Using r2SCAN+rVV10 as implemented in the unnamed plane-wave code, the formation energy, effective electron mass and volume per atom were computed for 16 crystals of four elements. The table summarizes these values.

| crystal | formation energy (eV/atom) | electron mass (mₑ) | volume per atom (Å³) |
|---|---|---|---|
| Ba4Zr5PbO15 (Cmmm) | -3.478 | 0.55 | 14.7 |
| Ba2CaTi3O9 (P-3m1) | -3.468 | 0.61 | 12.2 |
| BaHf2PbO6 (Imm2) | -3.266 | 0.42 | 14.3 |
| Sr3CaNb2O9 (P-3m1) | -3.244 | 0.73 | 14.0 |
| CaHf2PbO6 (P4/mmm) | -3.155 | 0.69 | 13.7 |
| Sr2ZrGeO6 (Amm2) | -3.059 | 0.37 | 12.8 |
| K2TaNbO6 (Fm-3m) | -2.903 | 0.42 | 12.6 |
| Mg3AlGaO6 (R3m) | -2.743 | 0.37 | 10.7 |
| HfSiSn2O8 (Cmmm) | -2.572 | 0.32 | 11.0 |
| SrCaSn2O6 (I-42m) | -2.536 | 0.32 | 12.8 |
| SrSn2PbO6 (I-42m) | -2.108 | 0.39 | 13.2 |
| K3NaSe2O8 (P-3m1) | -1.585 | 0.55 | 15.3 |
| GaAg2BS4 (I-4) | -0.540 | 0.22 | 18.5 |
| AlGaIn4N6 (Cm) | -0.457 | 0.10 | 13.8 |
| In4SbAsP2 (I-42m) | -0.288 | 0.03 | 28.3 |
| SnBiSbTe4 (R3m) | -0.224 | 0.17 | 33.3 |

In general, the formation energy is lower where the effective electron mass is larger, with some exceptions. A case that does not fit is that of K3NaSe2O8 and Sr2ZrGeO6. The effective electron mass is 0.55 mₑ for K3NaSe2O8 and 0.37 mₑ for Sr2ZrGeO6, and the formation energy is -1.585 eV/atom and -3.059 eV/atom, so the crystal with the larger effective electron mass here has the higher formation energy. Grouping the table shows a difference in effective electron mass: a mean of 0.48 mₑ for the 12 crystals that contain oxygen, and 0.13 mₑ for the rest. Of all the entries, In4SbAsP2 shows the smallest effective electron mass and Sr3CaNb2O9 the largest, with values of 0.03 mₑ and 0.73 mₑ respectively.